Formation energy, density of states near the Fermi level, mean nearest-neighbour distance and density across crystals that contain silicon

The formation energy, density of states near the Fermi level, mean nearest-neighbour distance and density in this table came from r2SCAN calculations run in VASP, one for each of the 8 crystals that contain silicon.

| crystal | structure | formation energy (eV/atom) | DOS within 0.2 eV of the Fermi level (states/eV per atom) | mean nearest-neighbour distance (Å) | density (g/cm³) |
|---|---|---|---|---|---|
| CoNiSiGe | Pm | −0.3107 | 0.3 | 2.28 | 7.33 |
| Ni3RuSi4 | R3 | −0.4969 | 0.3 | 2.36 | 7.00 |
| Ti3IrSi4 | Pm | −0.6538 | 0.5 | 2.48 | 6.48 |
| WSiN2 | P3m1 | −0.7119 | 0.1 | 1.82 | 9.57 |
| WMoSi2C4 | P3m1 | 0.1252 | 0.4 | 1.92 | 6.93 |
| TiNbV2Si4 | Pmm2 | −0.3557 | 0.5 | 2.55 | 5.20 |
| HfTiNb2Si4 | Pmmm | −0.3937 | 0.5 | 2.61 | 6.86 |
| TiW2Si3 | Cm | −0.2930 | 0.3 | 2.54 | 9.51 |

For formation energy, the range ran from −0.7119 eV/atom for WSiN2 up to 0.1252 eV/atom for WMoSi2C4. Knowing the density of states near the Fermi level of a crystal in this set told us little about its formation energy.